The table lists the band gaps of 11 crystals that contain aluminium, as calculated with HSE06 in VASP 6.6.1. The geometries used here were obtained from an earlier relaxation with r2SCAN. The mean atomic mass was obtained from the formula, not from the calculations.

| crystal | mean atomic mass (u) | band gap (eV) |
|---|---|---|
| LaAlO3 (cubic perovskite) | 43 | 4.9 |
| Zn2Al3 (P-3m1) | 42 | 0.0 |
| Al2CuAgTe4 (P1) | 92 | 0.8 |
| GaAlP2 (I-42d) | 40 | 2.3 |
| AlGaInAs3 (P3m1) | 73 | 1.0 |
| YAl4Ni3 (Im-3m) | 47 | 0.0 |
| Al8Pt3Ru5 (Pm-3m) | 82 | 0.0 |
| GaAlP2 (P-4m2) | 40 | 2.3 |
| ScAlO3 (P6_3/mmc) | 24 | 5.9 |
| TaAlFe2 (Heusler) | 80 | 1.8 |
| AlGa5N6 (R3) | 38 | 3.6 |

In general, the mean atomic mass is lower where the band gap is larger. One exception is given by TaAlFe2 and Zn2Al3, with values of band gap of 1.8 eV and 0.0 eV and values of mean atomic mass of 80 u and 42 u. Here the crystal with the larger band gap, TaAlFe2, has the higher mean atomic mass. Another exception is found for LaAlO3 and GaAlP2 (I-42d). Although LaAlO3 has the larger band gap (4.9 eV against 2.3 eV), its mean atomic mass of 43 u is higher than that of GaAlP2 (I-42d) (40 u).